Results for crystals of four elements: volume per atom and density

For 7 crystals of four elements, the volume per atom and density were calculated with PBEsol in VASP 6.6.1. The results follow.

| crystal | volume per atom (Å³) | density (g/cm³) |
|---|---|---|
| Ge3SnSe3S5 (Cm) | 21.3 | 4.8 |
| CsZnAs3O6 (R3) | 18.2 | 4.3 |
| AlGa2As2N (Cm) | 18.2 | 5.0 |
| TiTa2NbAl8 (Imm2) | 15.8 | 6.3 |
| Ti2Fe4GeC (R-3m) | 10.6 | 7.9 |
| YAl2GaN4 (P2/m) | 10.1 | 5.5 |
| HfTi5CN5 (P3m1) | 9.8 | 7.1 |

The highest density in the table belongs to Ti2Fe4GeC (7.9 g/cm³), the lowest to CsZnAs3O6 (4.3 g/cm³). A higher density generally goes with a smaller volume per atom.

Compare Ge3SnSe3S5 and CsZnAs3O6. The density is higher for Ge3SnSe3S5 (4.8 g/cm³) than for CsZnAs3O6 (4.3 g/cm³), while the volume per atom is larger for Ge3SnSe3S5 (21.3 Å³) than for CsZnAs3O6 (18.2 Å³). Density is the mean atomic mass over the volume per atom. For Ge3SnSe3S5 the volume per atom is larger, but the mean atomic mass, 61.15 u, exceeds that of CsZnAs3O6, 47.19 u, by enough to make Ge3SnSe3S5 the denser crystal. Crystals that contain titanium, 3 in number, show a mean density of 7.1 g/cm³, while the others show 4.9 g/cm³.